## Maximum atomic spin moment and density of states near the Fermi level of point defects in crystals that contain cobalt

Listed are 11 point defects in crystals that contain cobalt and their maximum atomic spin moment and density of states near the Fermi level. The calculations used TPSS and were carried out in VASP. The crystal structures were relaxed beforehand with PBEsol.

| crystal | crystal structure | defect | max. spin moment of an atom (μB) | DOS within 0.4 eV of the Fermi level (states/eV per atom) |
|---|---|---|---|---|
| ZrCo2 | cubic Laves | Co-on-Zr antisite, cell of 24 atoms | 1.335 | 1.260 |
| Co2NiPt | Pmmm | 25% Zn | 1.707 | 1.079 |
| Co4PdPt3 | Cmmm | 16.7% Ni | 1.855 | 1.066 |
| CoNi | P4/mmm | 25% Fe | 2.581 | 0.993 |
| Fe7Co | Im-3m | Ru-doped, cell of 32 atoms | 2.364 | 0.806 |
| Fe2Co3Ni3 | P-4m2 | 16.7% Al | 2.745 | 0.805 |
| CoNi2Cu3 | P3m1 | 25% Ga | 1.667 | 0.766 |
| CoNiO2 | R-3m | Cu-doped, cell of 28 atoms | 0.688 | 0.569 |
| Al4Co2NiIr | Pmmm | 25% Cu | 0.369 | 0.424 |
| Al2CoAg | P4/mmm | 25% Ge, −2.4% biaxial strain in the (001) plane | 0.593 | 0.404 |
| MnCo2Ge | Heusler | 25% V | 3.147 | 0.389 |

No clear trend links the maximum atomic spin moments to the densities of states near the Fermi level in these data. The Co-on-Zr antisite in ZrCo2 has the highest density of states near the Fermi level in the table, 1.260 states/eV per atom. The lowest density of states near the Fermi level belongs to MnCo2Ge with 25% V, at 0.389 states/eV per atom.